# Data for crystals of space group Fd-3m: shear modulus, bulk modulus and lattice parameter a

Calculations with PET-MAD-S 1.6+D3(BJ) in UPET 0.3.1 were performed for 7 crystals of space group Fd-3m, and the resulting shear modulus, bulk modulus and lattice parameter a are collected in the table below.

| crystal | shear modulus (GPa) | bulk modulus (GPa) | a (Å) |
|---|---|---|---|
| Si3N4 | 263 | 296.7 | 7.7004 |
| Ge3N4 | 173 | 241.2 | 8.1803 |
| Sn3N4 | 104 | 191.5 | 9.0089 |
| Zr3N4 | 97 | 220.6 | 9.0961 |
| AgSbO3 | 70 | 142.7 | 10.2721 |
| TaAgO3 | 63 | 128.8 | 10.3811 |
| AgNbO3 | 48 | 116.8 | 10.3873 |

- When the crystals are sorted by lattice parameter a, their order is exactly the reverse of that obtained by sorting by shear modulus.
- Of the crystals listed, AgNbO3 has the largest lattice parameter a, at 10.3873 Å, and Si3N4 the smallest, at 7.7004 Å.
- Along Si3N4 7.7004 Å, Ge3N4 8.1803 Å, Sn3N4 9.0089 Å, where only one element moves down its group, each step is accompanied by a rise in the lattice parameter a.
- The 3 crystals that contain oxygen have a mean lattice parameter a of 10.3468 Å, the others one of 8.4964 Å.